Crystals that contain oxygen: band gap and effective electron mass

With Quantum ESPRESSO, the band gap and effective electron mass were computed at the PBE+D3(BJ) level for 8 crystals that contain oxygen, which are collected in the following table. The geometries are those obtained from an earlier relaxation with PBEsol.

\begin{tabular}{lrrr}
\hline
crystal & structure & band gap (eV) & electron mass (mₑ) \\
\hline
SiO2 & Cc & 5.635 & 0.6 \\
MgZnAl4O8 & F-43m & 4.529 & 0.4 \\
KLaSiCO6 & Pmn2\_1 & 3.891 & 0.6 \\
SnSiO4 & F-43m & 2.993 & 0.5 \\
AlIn3O6 & R3 & 1.832 & 0.2 \\
AlInCdO4 & R3m & 1.085 & 0.2 \\
Cs2O & R-3m & 0.999 & 0.4 \\
RbAgO & P4/nmm & 0.534 & 0.7 \\
\hline
\end{tabular}

When the crystals are ordered by band gap, the values of the effective electron mass show no clear trend.

It is usually found that PBE+D3(BJ) gives band gaps smaller than those measured.